Below are the mean nearest-neighbour distance, isotopically pure lattice thermal conductivity at 300 K and maximum zone-centre phonon frequency without LO shift of 9 crystals of space group I-4. All values were calculated with PBEsol using the unnamed plane-wave code.

```
crystal,mean nearest-neighbour distance (Å),"lattice thermal conductivity at 300 K, single isotopes (W/(m K))","max. phonon at Γ, no LO shift (cm⁻¹)"
HfTiGe2O8,1.83,5.2,777.7
ZnCu2GeS4,2.27,11.5,362.5
ZnCu2PbS4,2.31,7.0,305.7
Al4GaP5,2.36,36.3,435.8
Cd2GeSnAs4,2.52,6.6,249.4
ZnAu2GeTe4,2.65,0.8,205.6
ZnAg2GeTe4,2.65,2.1,211.9
Tl2CuAgTe4,2.66,2.9,174.7
ZnIn2Te4,2.69,2.6,181.7
```

As a rough rule here, the higher the maximum zone-centre phonon frequency without LO shift, the higher the isotopically pure lattice thermal conductivity at 300 K. The trend does not hold for HfTiGe2O8 compared with ZnCu2GeS4. With 777.7 cm⁻¹ against 362.5 cm⁻¹, HfTiGe2O8 has the higher maximum zone-centre phonon frequency without LO shift, but its isotopically pure lattice thermal conductivity at 300 K of 5.2 W/(m K) is lower than that of ZnCu2GeS4, which is 11.5 W/(m K).

Averaged over the 4 crystals that contain tellurium, the isotopically pure lattice thermal conductivity at 300 K is 2.1 W/(m K). The other crystals average 13.3 W/(m K). Al4GaP5 comes out on top for isotopically pure lattice thermal conductivity at 300 K with 36.3 W/(m K), while ZnAu2GeTe4 sits at the bottom with 0.8 W/(m K).